Table of mean nearest-neighbour distance, density and formation energy for crystals of three elements

Calculations with MACE-MPA-0, run in MACE, provide the mean nearest-neighbour distance, density and formation energy of the 18 crystals of three elements below. The mean atomic mass does not come from the calculations. It follows from the formula.

```
crystal,structure,mean nearest-neighbour distance (Å),mean atomic mass (u),density (g/cm³),formation energy (eV/atom)
Na2SeO4,Fddd,1.876,27,3.05,-1.51
LaH3O3,P6_3/m,1.203,27,4.34,-2.11
Si4SnC5,Imm2,1.922,29,4.18,-0.02
SrMgO4,P2_1/c,1.757,29,3.88,-1.90
LiTi2S4,spinel,2.398,33,2.87,-1.37
NbVN2,Ama2,2.113,43,7.31,-0.98
HfSiO4,C2,1.760,45,3.86,-3.15
SiGe5P8,Pm,2.321,46,3.36,0.17
Fe3NiN,Pm-3m,2.029,48,7.58,-0.09
ZrFe2Si2,I4/mmm,2.390,52,6.17,-0.65
Mn3Cr3Ge2,P-6m2,2.500,58,7.97,-0.02
GaAlAs2,Cm,2.480,62,4.33,-0.42
NbWSi4,C2/m,2.639,65,7.69,-0.42
GaAuS2,I-42d,2.376,83,6.30,-0.37
Sn5Se2S3,R-3m,2.959,85,5.39,-0.41
MgZnTe2,Cm,2.726,86,4.43,-0.69
GaOs2P,P2_1,2.298,120,14.04,-0.09
Nb2W3Mo2,C2/m,2.761,133,13.36,-0.06
```

No crystal here exceeds Sn5Se2S3 in mean nearest-neighbour distance (2.959 Å), and none falls below LaH3O3 (1.203 Å). The table shows a tendency for the mean atomic mass to be higher when the mean nearest-neighbour distance is larger.

Against the trend, the mean atomic mass of Mn3Cr3Ge2 is lower than that of GaOs2P, 58 u against 120 u, although its mean nearest-neighbour distance is larger, 2.500 Å against 2.298 Å. The mean nearest-neighbour distance hardly differs between SiGe5P8 and GaOs2P, at 2.321 Å and 2.298 Å, while the mean atomic mass differs clearly, at 46 u and 120 u.